Density, mean nearest-neighbour distance and band gap across crystals that contain oxygen

We run AM05+U calculations in VASP on 9 crystals that contain oxygen and collect their density, mean nearest-neighbour distance and band gap in the table below. The formula alone fixes the mean atomic mass, so that column needs no calculation.

| crystal | density (g/cm³) | mean nearest-neighbour distance (Å) | band gap (eV) | mean atomic mass (u) |
|---|---|---|---|---|
| In2O3 (P-4m2) | 6.501 | 2.20 | 0.0 | 56 |
| Mg2ZrTiO6 (P4/mmm) | 3.770 | 2.09 | 0.7 | 28 |
| ZnSnO3 (Amm2) | 4.698 | 1.96 | 0.8 | 46 |
| ZnGeO3 (Amm2) | 4.347 | 1.81 | 1.7 | 37 |
| ZrTiPb2O6 (P4/mmm) | 8.134 | 2.15 | 2.0 | 65 |
| SrTiO3 (cubic perovskite) | 5.050 | 2.12 | 2.2 | 37 |
| Sr2ZrTiO6 (Amm2) | 5.139 | 2.12 | 2.4 | 41 |
| ZnSiO3 (Amm2) | 3.689 | 1.70 | 3.5 | 28 |
| TiSi2O6 (C2) | 2.394 | 1.65 | 4.3 | 22 |

If we compare any two crystals, the one with the larger mean nearest-neighbour distance most often has the higher density as well. One exception shows up with In2O3 and ZrTiPb2O6: In2O3 has the larger mean nearest-neighbour distance (2.20 Å against 2.15 Å), and still its density is lower, 6.501 g/cm³ against 8.134 g/cm³. The mean nearest-neighbour distance increases all the way along this series, where only one element moves down its group: ZnSiO3 1.70 Å, ZnGeO3 1.81 Å, ZnSnO3 1.96 Å.